The table below lists the calculated density of states near the Fermi level and work function of 10 films that contain iridium, obtained with LDA in SIESTA. The crystal structures had been relaxed beforehand with r2SCAN.

| crystal | crystal structure | film | DOS within 0.2 eV of the Fermi level (states/eV per atom) | work function (eV) |
|---|---|---|---|---|
| IrO2(110) | I4_1/amd | 8.2 Å | 0.64 | 6.4 |
| IrRuO4(010) | Cmmm | 9.5 Å | 0.56 | 6.0 |
| IrW(001) | Pmma | 4.8 Å | 0.97 | 5.2 |
| Ir3W(10-10) | P6_3/mmc | 9.5 Å | 0.63 | 5.1 |
| NiIrSiGe(110) | Pmm2 | 4.5 Å | 0.63 | 5.1 |
| TiIrSi2(001) | P2_1/m | 18.1 Å | 0.54 | 5.0 |
| PtIrSiGe(100) | Pmn2_1 | 10.8 Å | 0.36 | 4.9 |
| VIr3(311) | Cu3Au type | 5.7 Å | 1.20 | 4.7 |
| NbIrSi(001) | Pnma | 10.9 Å | 0.71 | 4.3 |
| BaIrGe(100) | P4/nmm | 6.3 Å | 0.45 | 2.0 |

Among these crystals, IrO2(110) has the largest work function at 6.4 eV, while BaIrGe(100) has the smallest at 2.0 eV. Knowing the density of states near the Fermi level of a crystal here tells us little about its work function. Taken as a group, the 3 crystals that contain germanium show a mean work function of 4.0 eV. For the remaining crystals the mean is 5.2 eV.